The table below lists the gap between filled and empty levels and change in volume per atom of 11 point defects in crystals that contain oxygen, all calculated with PBEsol in CP2K 2026.2.

| crystal | crystal structure | defect | gap between filled and empty levels (eV) | change in volume (%) |
|---|---|---|---|---|
| Sr2GeO4 | Ama2 | Ba-doped, cell of 28 atoms | 3.105 | 2.166 |
| ZrO2 | P2_1/c | Pb-doped, cell of 24 atoms | 2.102 | 2.284 |
| Si2N2O | Cmc2_1 | 25% Sb | 0.204 | 5.584 |
| HfO2 | P2_1/c | F-doped, cell of 24 atoms | 0.000 | 1.367 |
| Ca3SnO | Pm-3m | 25% Bi | 0.000 | 0.459 |
| Ba3ZnN2O | P4/mmm | As-doped, cell of 28 atoms | 0.733 | 4.891 |
| BaCu2O2 | I4_1/amd | 25% H | 0.000 | 0.454 |
| TiO2 | P2_1/c | Zr-doped, cell of 24 atoms | 2.343 | 3.181 |
| HfTiPb2O6 | Pmm2 | 8.33% F | 0.000 | 0.314 |
| TaNbO5 | Pm | 5% Cl | 0.000 | 1.041 |
| WO3 | P4/nmm | 25% Ti | 0.000 | 0.332 |

Of the crystals in the table, Si2N2O with 25% Sb has the largest change in volume per atom (5.584 %) and HfTiPb2O6 with 8.33% F the smallest change in volume per atom (0.314 %). On the whole, the gap between filled and empty levels goes up with the change in volume per atom: where the change in volume per atom is larger, the gap between filled and empty levels is mostly larger too. An example that does not fit is Si2N2O with 25% Sb, whose change in volume per atom of 5.584 % is larger than the 2.166 % of Ba-doped Sr2GeO4, while its gap between filled and empty levels, at 0.204 eV, is smaller than the 3.105 eV of Ba-doped Sr2GeO4.